# Table of change in volume per atom and distance to the site's neighbours for point defects in crystals that contain iron

Consider 9 point defects in crystals that contain iron. For each of them, change in volume per atom and distance to the site's neighbours were calculated with PET-OMat-S, using UPET, and the results are collected in the table.

| crystal | crystal structure | defect | change in volume (%) | mean distance to neighbours (Å) |
|---|---|---|---|---|
| Fe2Co3Ni3 | Pmmm | 16.7% Pt | 3.4 | 2.5640 |
| FeNi | P4mm | 25% Al | 1.9 | 2.5369 |
| Fe2Ni | I4/mmm | 20% Zn | 1.7 | 2.5410 |
| Li2Fe2AsP | P4mm | 12.5% Mg | 0.6 | 2.7787 |
| FeCo2Ni | P4/mmm | 12.5% Al | 0.2 | 2.5239 |
| Fe2B | I4/mcm | 25% Mn | -0.1 | 2.4922 |
| Ga4FeCo3 | P4/mmm | 6.25% Al | -0.2 | 2.5014 |
| Fe | bcc | Be-doped, cell of 32 atoms | -1.1 | 2.4293 |
| FeNi6 | R-3m | 16.7% Mn | -1.3 | 2.4655 |

The change in volume per atom ranges from -1.3 % for FeNi6 with 16.7% Mn up to 3.4 % for Fe2Co3Ni3 with 16.7% Pt. If the rows are compared pairwise, the one with the larger distance to the site's neighbours usually also has the larger change in volume per atom. Li2Fe2AsP with 12.5% Mg runs against this trend. Its distance to the site's neighbours is larger than that of FeNi with 25% Al (2.7787 Å against 2.5369 Å), yet its change in volume per atom is smaller (0.6 % against 1.9 %).